Crystals of space group P4/mmm compared by volume per atom and maximum atomic spin moment

VASP calculations with PBEsol give the volume per atom and maximum atomic spin moment of the 9 crystals of space group P4/mmm listed here.

| crystal | volume per atom (Å³) | max. spin moment of an atom (μB) |
|---|---|---|
| NiCu | 10.793 | 0.54 |
| MnFe5Ni6 | 10.712 | 2.52 |
| Ba2TiMnO6 | 12.238 | 2.65 |
| ZrCrN2 | 10.541 | 2.67 |
| Fe5Co4Ni | 10.968 | 2.71 |
| FeAg | 14.197 | 2.80 |
| Nd2CrFeO6 | 10.808 | 3.04 |
| Mn3Zn4Re | 13.169 | 3.12 |
| GdBi2ClO4 | 16.589 | 6.78 |

The maximum atomic spin moment is largest for GdBi2ClO4, at 6.78 μB, and smallest for NiCu, at 0.54 μB. Maximum atomic spin moment and volume per atom tend to increase together across the table. Compared with NiCu, ZrCrN2 has a larger maximum atomic spin moment, 2.67 μB against 0.54 μB, but a smaller volume per atom, 10.541 Å³ against 10.793 Å³. A mean maximum atomic spin moment of 4.16 μB holds for the 3 crystals that contain oxygen, compared with 2.39 μB for the others.